### Volume per atom and density of crystals that contain gallium

Below are calculated values of the volume per atom and density for 12 crystals that contain gallium. The method throughout was PBE, run in the unnamed plane-wave code. The mean atomic mass is not a calculated result. It follows directly from the formula.

| crystal | volume per atom (Å³) | mean atomic mass (u) | density (g/cm³) |
|---|---|---|---|
| TaGaMo3 (P6_3/mmc) | 18.57 | 107.7 | 9.63 |
| GaMo (WC type) | 15.62 | 82.8 | 8.81 |
| GaSb3 (R-3m) | 26.43 | 108.8 | 6.83 |
| GaPtC2N2 (C2/m) | 13.13 | 52.8 | 6.68 |
| Ga2InN3 (I-4m2) | 13.09 | 49.4 | 6.26 |
| GaGe (R-3m) | 19.64 | 71.2 | 6.02 |
| GaAs (Pmm2) | 20.21 | 72.3 | 5.94 |
| GaB (CsCl type) | 12.18 | 40.3 | 5.49 |
| Zn2Ga2O3 (P-6m2) | 14.53 | 45.5 | 5.20 |
| Ga2SnTe2 (P4/mmm) | 36.62 | 102.7 | 4.66 |
| GaAl3N4 (P-4m2) | 10.93 | 25.8 | 3.92 |
| Cs2Ga (P6/mmm) | 52.85 | 111.8 | 3.51 |

- Volume per atom and mean atomic mass broadly go together here: a larger volume per atom usually comes with a higher mean atomic mass.
- GaGe goes against this: its volume per atom is larger than that of GaMo (19.64 Å³ against 15.62 Å³), yet its mean atomic mass is lower (71.2 u against 82.8 u).
- Another pair that goes against the trend is GaAs and TaGaMo3. The volume per atom of GaAs is larger (20.21 Å³ vs 18.57 Å³), but its mean atomic mass of 72.3 u is lower than the 107.7 u of TaGaMo3.
- The 3 crystals that contain nitrogen have a mean volume per atom of 12.38 Å³, against 24.07 Å³ for the others.
- The largest volume per atom in the table belongs to Cs2Ga (52.85 Å³), and the smallest to GaAl3N4 (10.93 Å³).